The following 8 crystals of space group Pmma that contain platinum are listed with their density and mean nearest-neighbour distance, as calculated with PET-OMat-S in the program UPET 0.3.1. The column for mean atomic mass is derived from the formula rather than from the calculations.

```
crystal,mean atomic mass (u),density (g/cm³),mean nearest-neighbour distance (Å)
ZrPtSi2,85.6,8.551,2.57
HfPtSi2,107.4,10.931,2.57
FeNi2Pt,92.1,12.306,2.50
TiPt,121.5,12.874,2.75
Ni2PtRu3,102.6,12.935,2.60
Pt2SiGe,122.7,12.936,2.48
NbPt,144.0,14.422,2.82
PtMo,145.5,15.736,2.75
```

There is a tendency for a higher density to go with a higher mean atomic mass. One counterexample is FeNi2Pt, whose density of 12.306 g/cm³ is higher than that of HfPtSi2 (10.931 g/cm³), although its mean atomic mass, 92.1 u, is lower than the 107.4 u of HfPtSi2.

The lower density of HfPtSi2 comes from the room its atoms occupy. Its volume per atom is 16.32 Å³, compared with 12.42 Å³ for FeNi2Pt, and this more than offsets the heavier atoms, because density is mean atomic mass over volume per atom. Taking the 3 crystals that contain silicon as a group, their mean density is 10.806 g/cm³. The remaining crystals average 13.655 g/cm³. The highest density in the table belongs to PtMo (15.736 g/cm³), the lowest to ZrPtSi2 (8.551 g/cm³).